Listed below are 15 crystals of space group P3m1 with their Debye temperature and mean nearest-neighbour distance, as computed with PET-OMat-S+D3(BJ) in UPET.

| crystal | elastic Debye temperature (K) | mean nearest-neighbour distance (Å) |
|---|---|---|
| Mg2TeS | 222.5 | 2.52 |
| Al2GaP2N | 511.0 | 2.15 |
| ZnHgS2 | 220.7 | 2.38 |
| Sc2Ga3InN6 | 643.0 | 2.18 |
| In2SbAs | 189.1 | 2.71 |
| Cd2HgS3 | 193.1 | 2.54 |
| Hg2SeS | 153.7 | 2.60 |
| MgZnO2 | 473.2 | 1.98 |
| B2SbAs | 536.6 | 2.12 |
| Cd2SeS | 187.9 | 2.58 |
| Zn4Te3Se | 220.0 | 2.57 |
| Ga2SbAs | 265.3 | 2.53 |
| CdZnS2 | 260.1 | 2.38 |
| MgZnSe2 | 246.3 | 2.48 |
| Al2SbAs | 313.9 | 2.52 |

The Debye temperature ranges from 153.7 K for Hg2SeS to 643.0 K for Sc2Ga3InN6. Crystals with a larger mean nearest-neighbour distance generally have a lower Debye temperature. Ga2SbAs departs from this tendency: its mean nearest-neighbour distance is larger than that of ZnHgS2 (2.53 Å against 2.38 Å), yet its Debye temperature is higher (265.3 K against 220.7 K). In addition, Sc2Ga3InN6 has a larger mean nearest-neighbour distance than MgZnO2 (2.18 Å and 1.98 Å, respectively) but a higher Debye temperature (643.0 K and 473.2 K, respectively), which constitutes a further exception. The series B2SbAs 536.6 K, Al2SbAs 313.9 K, Ga2SbAs 265.3 K, In2SbAs 189.1 K replaces one element by heavier members of its group, and the Debye temperature drops at each step. Among the crystals, the 3 that contain gallium average 473.1 K in Debye temperature, against 268.1 K for the remainder.